### Maximum zone-centre phonon frequency without LO shift, lattice parameter a and band gap across a set of crystals of space group I-42m that contain tellurium

We calculated the maximum zone-centre phonon frequency without LO shift, lattice parameter a and band gap of 7 crystals of space group I-42m that contain tellurium with r2SCAN, running the calculations in the unnamed plane-wave code. The table gathers the results.

```
crystal,"max. phonon at Γ, no LO shift (cm⁻¹)",a (Å),band gap (eV)
CdCu2SiTe4,350.3,6.1473,0.74
CdAg2SiTe4,345.9,6.3073,0.64
CdAu2SiTe4,329.7,6.3273,0.00
Zn2GaAgTe4,205.3,6.2323,1.21
Zn2GaCuTe4,200.5,6.0739,1.13
CdAu2SnTe4,173.8,6.4534,0.00
Cu2HgPbTe4,162.4,6.2949,0.00
```

Sort the rows by lattice parameter a and the band gap mostly drops as you go, so a larger lattice parameter a usually means a smaller band gap. CdAg2SiTe4 and Cu2HgPbTe4 run against this tendency. CdAg2SiTe4 has the larger lattice parameter a of the two (6.3073 Å and 6.2949 Å), while its band gap is larger (0.64 eV and 0.00 eV). Compare CdAg2SiTe4 and Cu2HgPbTe4. Their lattice parameter a is almost identical (6.3073 Å and 6.2949 Å), while their band gap differs clearly (0.64 eV and 0.00 eV).